## Crystals that contain titanium, calculated mean nearest-neighbour distance and formation energy

Calculations with MACE-MPA-0 in MACE 0.3.16 were carried out for 12 crystals that contain titanium. The table lists the resulting mean nearest-neighbour distance and formation energy.

```
crystal               mean nearest-neighbour distance (Å)  formation energy (eV/atom)
ZrHfTiN3 (P-3m1)                                     2.21                       -1.76
Ti2InN3 (P-3m1)                                      2.18                       -0.97
TiAl8Pt3 (C222)                                      2.64                       -0.52
Zr5TiO6 (P-6)                                        2.21                       -2.48
Ti2AlBiO6 (P4/mmm)                                   2.13                       -2.14
Hf2TiNbSi4 (Pmmm)                                    2.63                       -0.44
Hf3TiN4 (R-3m)                                       2.23                       -1.80
TiPd2Sn (Heusler)                                    2.80                       -0.60
SrCaTi2O6 (Pmm2)                                     2.03                       -3.27
Ti2Ta2AlRu5 (Amm2)                                   2.64                       -0.63
Ti4Al7Co (Imm2)                                      2.69                       -0.41
SrCa3Ti2Pb2O12 (P-4)                                 2.10                       -2.52
```

As a rule, where the mean nearest-neighbour distance was larger, the formation energy was higher too. The trend did not hold for Hf3TiN4 compared with Ti2InN3. Although Hf3TiN4 had the larger mean nearest-neighbour distance (2.23 Å versus 2.18 Å), its formation energy (-1.80 eV/atom) was lower than that of Ti2InN3 (-0.97 eV/atom). Another departure from the tendency was recorded for TiPd2Sn against Hf2TiNbSi4. Although TiPd2Sn had the larger mean nearest-neighbour distance of the two (2.80 Å versus 2.63 Å), its formation energy was lower than that of Hf2TiNbSi4 (-0.60 eV/atom versus -0.44 eV/atom). Similar mean nearest-neighbour distance did not mean similar formation energy here: Ti2InN3 and Zr5TiO6 had 2.18 Å and 2.21 Å, but -0.97 eV/atom and -2.48 eV/atom. Averaged over the 4 crystals that contain oxygen, the formation energy was -2.60 eV/atom. For the rest it was -0.89 eV/atom.